**A look at distance to the site's neighbours and maximum atomic spin moment across point defects in crystals that contain manganese**

So what's in the table: 13 point defects in crystals that contain manganese, with distance to the site's neighbours and maximum atomic spin moment for each, worked out using PBE in the unnamed plane-wave code.

```
crystal	crystal structure	defect	mean distance to neighbours (Å)	max. spin moment of an atom (μB)
Cs2MnTe2	C2/c	Ag-doped, cell of 30 atoms	2.8758	4.10
MnS	I-4m2	Ga-doped, cell of 32 atoms	2.3701	3.84
V2Mn2O7	C2/m	In-doped, cell of 33 atoms	2.1986	3.82
MnAlO3	P-1	Sn-doped, cell of 30 atoms	2.0692	3.72
Mn3NiTe4	P2/m	25% Sb	2.7473	3.69
MnNiTeSe	P3m1	11.1% P	2.2707	3.68
MnIn2FeO6	P-6m2	16.7% Cl	2.8367	3.58
MnCoNiPd	Pmmm	25% Zn	2.6543	3.38
MnFe2Pt	Pmm2	12.5% Pb	2.6991	3.27
Li2MgMn3O8	R-3m	Fe-doped, cell of 28 atoms	1.9110	2.46
Mn3Fe3Ge2	Amm2	8.33% Co	2.5600	2.04
LaMn2Si2	I4/mmm	As-doped, cell of 25 atoms	2.4212	1.87
MnP4	P-1	Sn-doped, cell of 30 atoms	2.4526	0.27
```

There's no obvious trend connecting distance to the site's neighbours with maximum atomic spin moment in these data.